The table below lists the Debye temperature, minimum optical phonon frequency and lattice parameter a of 12 crystals of space group P3m1 that contain sulfur, all calculated with PBEsol in VASP.

```
crystal     elastic Debye temperature (K)  min. optical phonon at Γ (cm⁻¹)  a (Å)
Hg4Se3S                               148                               19  4.299
Mg3Te2S                               212                               31  4.353
Mg2HgS3                               239                               34  4.064
Cd4TeS3                               190                               23  4.237
Mg3HgSeS3                             237                               31  4.110
LiInS2                                242                               55  3.975
MgCd2TeS2                             207                               32  4.237
Zn2BeSe2S                             331                               51  3.804
MgSnPbS3                              286                               56  3.964
Mg3HgSe2S2                            224                               28  4.153
Hg3Te2S                               139                               18  4.465
MgZn2Cd3S6                            263                               28  3.978
```

Broadly, the crystals with a higher Debye temperature are the ones with a higher minimum optical phonon frequency, though there are exceptions. It doesn't hold for MgZn2Cd3S6 and MgCd2TeS2. With 263 K against 207 K, MgZn2Cd3S6 has the higher Debye temperature of the two, yet its minimum optical phonon frequency (28 cm⁻¹) is lower than that of MgCd2TeS2 (32 cm⁻¹).